## Computed density and formation energy for crystals that contain platinum

The table lists the density and formation energy of 16 crystals that contain platinum. All values were calculated with r2SCAN in VASP.

```
crystal             density (g/cm³)  formation energy (eV/atom)
Pt3Pb (Cu3Au type)           19.126                     −0.1166
GaPt6Pb (P4/mmm)             18.653                     −0.2984
Pt2WMo (Pmm2)                18.252                     −0.2989
Cu2Pt3 (P-3m1)               15.857                      0.1011
VPdPt (Fmm2)                 13.643                     −0.4630
PtBi2 (Pa-3)                 13.101                     −0.2636
TiTaZnPt (P4mm)              12.758                     −0.3542
Al6CuPt3Ir2 (Cmmm)           11.945                     −0.8984
Hf2NiPtGe2 (P-4m2)           11.766                     −0.9346
Pt2PbO3 (Cmmm)               11.566                     −0.4310
Pt8SeS7 (P1)                 11.033                     −0.4881
PtSbAs (P2_13)               10.613                     −0.5591
PdPtTe2 (P-3m1)              10.572                     −0.2976
PdPt3As8 (R-3)                9.857                     −0.5459
BaPtO3 (P6_3mc)               8.054                     −1.7452
Ti3PtSi4 (Pm)                 6.344                     −0.5995
```

The highest formation energy belongs to Cu2Pt3 (0.1011 eV/atom), the lowest formation energy to BaPtO3 (−1.7452 eV/atom). As a rule, a higher formation energy comes with a higher density here, with some exceptions. Compare PdPtTe2 and VPdPt. The formation energy is −0.2976 eV/atom for PdPtTe2 and −0.4630 eV/atom for VPdPt, so PdPtTe2 has the higher formation energy. Still, its density of 10.572 g/cm³ is lower than the 13.643 g/cm³ of VPdPt. Pt2WMo and PdPtTe2 are almost level in formation energy, at −0.2989 eV/atom and −0.2976 eV/atom. In density they are well apart, at 18.252 g/cm³ and 10.572 g/cm³.